The table below lists the minimum direct gap and effective hole mass of 10 crystals of space group P3m1, all calculated with SCAN in VASP. Before these calculations, all structures were relaxed with r2SCAN.

| crystal | minimum direct gap (eV) | hole mass (mₑ) |
|---|---|---|
| AlIn5As3P3 | 0.65 | 0.1 |
| AlGa2As2P | 1.31 | 0.2 |
| Zn2HgS3 | 0.64 | 0.4 |
| TiSiC2 | 1.65 | 0.7 |
| HfSi5C6 | 1.58 | 0.7 |
| LuYO3 | 4.69 | 1.0 |
| TiSi2GeO8 | 5.05 | 1.9 |
| ZrSi2GeO8 | 4.74 | 2.0 |
| Si2GeSnO8 | 3.23 | 2.2 |
| LaAlO3 | 2.31 | 8.4 |

By and large, the minimum direct gap rises with the effective hole mass. Crystals whose effective hole mass is larger tend to have a minimum direct gap that is larger. LaAlO3 goes against this: its effective hole mass is larger than that of TiSi2GeO8 (8.4 mₑ against 1.9 mₑ), yet its minimum direct gap is smaller (2.31 eV against 5.05 eV). Of the crystals listed, 5 contain oxygen. Their mean minimum direct gap is 4.00 eV, whilst the others come to 1.17 eV.